### The net spin moment per atom, volume per atom and band gap on the k-point mesh of crystals of space group R-3m that contain oxygen

For 9 crystals of space group R-3m that contain oxygen we have calculated the net spin moment per atom, volume per atom and band gap on the k-point mesh with PBE+U, using VASP, and the results are collected in the following table. Zero stands for any gap under 0.1 eV. The mean atomic mass needs no calculation of this kind, since the formula determines it.

```
crystal     mean atomic mass (u)  net moment per atom (μB)  volume per atom (Å³)  gap on the k-point mesh (eV)
Mn3Zn2InO8                  38.5                       0.9                 11.71                           0.0
SrCa2V2O8                   30.6                       0.0                 13.66                           3.5
Rb2MnW3O12                  53.9                       0.2                 15.15                           1.4
Ba3LuV4O12                  49.1                       0.1                 12.42                           1.2
Li4MnNi3O8                  24.2                       0.4                  8.79                           0.0
ZnCr3Co2O8                  33.4                       0.1                 10.80                           0.0
Li2TaMn3O8                  34.8                       0.0                 11.36                           0.5
Li5VNi4O10                  24.0                       0.3                  8.88                           0.0
Li2Mn3RhO8                  29.3                       0.7                 10.62                           0.0
```

- The 5 crystals that contain manganese have a mean net spin moment per atom of 0.4 μB, the others one of 0.1 μB.
- A larger net spin moment per atom mostly goes together with a smaller band gap on the k-point mesh in this table, although some crystals depart from this.
- Exceptions exist, and Rb2MnW3O12 and Li2TaMn3O8 provide one. Although Rb2MnW3O12 has the larger net spin moment per atom of the two, 0.2 μB against 0.0 μB, its band gap on the k-point mesh of 1.4 eV is larger than that of Li2TaMn3O8, 0.5 eV.